I computed formation energy, longitudinal speed of sound and shear modulus for 10 crystals that contain tellurium with r2SCAN, using the unnamed plane-wave code. The results are in the table. The mean atomic mass column comes straight from the formula.

| crystal | structure | formation energy (eV/atom) | longitudinal speed of sound (km/s) | mean atomic mass (u) | shear modulus (GPa) |
|---|---|---|---|---|---|
| Ba2MgTeO6 | Fm-3m | -2.521 | 6.009 | 52.26 | 80 |
| Mg6TeSe5 | C2/m | -1.363 | 5.277 | 55.69 | 43 |
| OsTeSe | Pmn2_1 | -0.178 | 4.973 | 132.27 | 90 |
| Mg6TeSe5 | P3m1 | -1.389 | 4.519 | 55.69 | 16 |
| In4Cu4TeSe3S4 | P1 | -0.533 | 4.182 | 75.39 | 24 |
| Sn4TeSe2S5 | Cm | -0.424 | 3.884 | 76.72 | 25 |
| Zn2AlAgTe4 | I-42m | -0.497 | 3.764 | 97.00 | 21 |
| GePb4Te5 | R-3m | -0.392 | 3.263 | 153.94 | 29 |
| Au2HgSiTe4 | I-42m | -0.070 | 3.102 | 141.63 | 16 |
| Cd3HgTe4 | P-43m | -0.472 | 3.092 | 131.03 | 14 |

Where the longitudinal speed of sound is higher, the shear modulus is mostly higher as well. Compare Mg6TeSe5 (P3m1) and GePb4Te5. The longitudinal speed of sound of Mg6TeSe5 (P3m1) is higher (4.519 km/s against 3.263 km/s), but its shear modulus, 16 GPa, is lower than that of GePb4Te5, 29 GPa. The shear modulus ranges from 14 GPa for Cd3HgTe4 to 90 GPa for OsTeSe.